### Computed values for crystals of space group P4mm that contain fluorine: lattice parameter a and maximum zone-centre phonon frequency without LO shift

Listed here are 6 crystals of space group P4mm that contain fluorine with their lattice parameter a and maximum zone-centre phonon frequency without LO shift, all calculated with SevenNet-l3i5 using SevenNet.

| crystal | a (Å) | max. phonon at Γ, no LO shift (cm⁻¹) |
|---|---|---|
| NaBiCl2F2 | 4.005 | 306.66 |
| Sr2Cu2SeSF2 | 4.022 | 293.23 |
| Sr2Li2SeSF2 | 4.055 | 422.90 |
| NaBiBr2F2 | 4.066 | 262.92 |
| Sr2Au2SeSF2 | 4.097 | 281.65 |
| CsRbClF | 4.493 | 160.79 |

At 4.493 Å, the lattice parameter a of CsRbClF is the largest in the table. The lattice parameter a of NaBiCl2F2, at 4.005 Å, is the smallest. On the whole, a larger lattice parameter a goes with a lower maximum zone-centre phonon frequency without LO shift. Sr2Li2SeSF2 is an exception: its lattice parameter a is larger than that of NaBiCl2F2 (4.055 Å against 4.005 Å), yet its maximum zone-centre phonon frequency without LO shift is higher (422.90 cm⁻¹ against 306.66 cm⁻¹). A nearly identical lattice parameter a need not mean a similar maximum zone-centre phonon frequency without LO shift, as Sr2Li2SeSF2 (4.055 Å, 422.90 cm⁻¹) and NaBiBr2F2 (4.066 Å, 262.92 cm⁻¹) show.